### Crystals that contain oxygen: formation energy, mean nearest-neighbour distance and static permittivity

This entry collects 10 crystals that contain oxygen. For each one, the formation energy, mean nearest-neighbour distance and static permittivity were calculated with PBE, and the runs were done in VASP.

| crystal | formation energy (eV/atom) | mean nearest-neighbour distance (Å) | static relative permittivity |
|---|---|---|---|
| ScInCu2O4 (P2/m) | -1.7413 | 1.9290 | 11.97 |
| HfSn3O8 (Cmmm) | -2.1037 | 2.0914 | 14.99 |
| ScAlCu2O4 (C2/m) | -2.1800 | 1.8986 | 12.26 |
| SrSnO3 (Imma) | -2.2179 | 2.1731 | 20.55 |
| Na2LaLuO4 (I-4m2) | -2.7709 | 2.3024 | 29.79 |
| Sr2HfSnO6 (P4/mbm) | -2.8149 | 2.1864 | 26.50 |
| BaTiB2O6 (R-3) | -2.8239 | 1.5837 | 18.67 |
| Al2O3 (Pnnm) | -2.9436 | 1.7364 | 6.91 |
| Ba2HfO4 (I4/mmm) | -3.1483 | 2.2706 | 30.52 |
| ScAlO3 (R3c) | -3.2342 | 1.9271 | 16.24 |

By and large, the mean nearest-neighbour distance and the static permittivity rise together here: where the mean nearest-neighbour distance is larger, the static permittivity is usually higher too. A case that breaks the pattern is ScInCu2O4. Its mean nearest-neighbour distance of 1.9290 Å is larger than the 1.5837 Å of BaTiB2O6, and yet its static permittivity, at 11.97, is lower than the 18.67 of BaTiB2O6.

Keep in mind that such calculations say nothing about whether each of these crystals can actually be made. Some are known only from calculations.